**Calculated mean nearest-neighbour distance and density for crystals that contain sulfur**

Calculated values of mean nearest-neighbour distance and density are given for 8 crystals that contain sulfur. The calculations used SevenNet-0+D3(BJ) in SevenNet 0.13.0. The mean atomic mass is fixed by the formula and does not depend on the calculations.

| crystal | structure | mean nearest-neighbour distance (Å) | density (g/cm³) | mean atomic mass (u) |
|---|---|---|---|---|
| BiSCl | Pnma | 2.7362 | 6.071 | 92.16 |
| As2S3 | P2_1/c | 2.3260 | 3.853 | 49.20 |
| ZrHf4S10 | C2/m | 2.5365 | 5.794 | 75.05 |
| ZnS | zinc blende | 2.3316 | 4.146 | 48.72 |
| ZnCd3SeS3 | P1 | 2.4505 | 4.892 | 72.22 |
| NaNbS3 | R3c | 2.3758 | 3.257 | 42.42 |
| NaLaS2 | R-3m | 2.8916 | 3.825 | 56.51 |
| In4TeSeS2 | P3m1 | 2.6402 | 5.276 | 91.25 |

Where the mean atomic mass is higher, the density is mostly higher too. NaLaS2 and ZnS run against this: NaLaS2 has the higher mean atomic mass (56.51 u against 48.72 u), yet its density is lower, 3.825 g/cm³ against 4.146 g/cm³. NaLaS2 is less dense than ZnS despite its heavier atoms, because they take up more room: 24.5 Å³ per atom against 19.5 Å³. Density is mean atomic mass over volume per atom, so the larger volume outweighs the extra mass. Of all the entries, BiSCl has the highest density, at 6.071 g/cm³. The lowest density, 3.257 g/cm³, is found for NaNbS3.